Computed minimum direct gaps for crystals of four elements

Below are calculated values for 9 crystals of four elements. The table gives the minimum direct gaps, computed with PBE+D3(BJ) in CP2K. The mean atomic mass column is not computed. It is fixed by the chemical formula.

| crystal | structure | minimum direct gap (eV) | mean atomic mass (u) |
|---|---|---|---|
| Ba2SnPbF8 | P4mm | 3.496 | 62.71 |
| CsPbIF2 | Pmmm | 3.164 | 101.00 |
| ZnCdP2S6 | C2 | 2.377 | 43.21 |
| RbLaAsCl | R3m | 1.836 | 83.69 |
| Ga2Te2ICl | P2/m | 1.462 | 92.83 |
| AlB7P2N6 | Cm | 1.002 | 15.54 |
| Al3B3As4P2 | Amm2 | 0.587 | 39.58 |
| GaCuTeS | I2_12_12_1 | 0.243 | 73.23 |
| InAgIBr | P3m1 | 0.217 | 107.37 |

Ba2SnPbF8 has the largest minimum direct gap in the table, 3.496 eV. InAgIBr has the smallest, 0.217 eV. No clear link between the minimum direct gap and the mean atomic mass appears in these results.

Not every crystal here is known to exist. Some are only hypothetical, and the calculations cannot tell which can be made.